Maximum atomic spin moments of crystals of three elements

We calculated maximum atomic spin moments for 11 crystals of three elements with PBEsol, using GPAW, and put the results in the table below. The mean atomic mass follows directly from the chemical formula, so no calculation was needed for it.

```
crystal                    mean atomic mass (u)  max. spin moment of an atom (μB)
MnAgF3 (cubic perovskite)                  44.0                               4.2
Mn2TeO6 (P4_2/mnm)                         37.1                               2.9
SrMnO3 (C222_1)                            38.1                               2.6
Ta2CoO6 (P4_2/mnm)                         57.4                               2.5
CaMnO3 (I4/mcm)                            28.6                               2.5
Fe3CoB4 (C222)                             33.7                               1.4
V2TeO2 (I4_1md)                            52.3                               1.3
In3Ni4Au (P-6m2)                           97.0                               0.6
Ti3VN4 (Pm-3m)                             31.3                               0.5
VCo2N3 (P-3m1)                             35.1                               0.5
ReSnO5 (Amm2)                              55.0                               0.3
```

The range of maximum atomic spin moment runs from 0.3 μB for ReSnO5 up to 4.2 μB for MnAgF3. As far as this table goes, maximum atomic spin moment and mean atomic mass look unrelated. If you split off the 4 crystals that contain manganese, their average maximum atomic spin moment is 3.0 μB, compared with 1.0 μB for the others.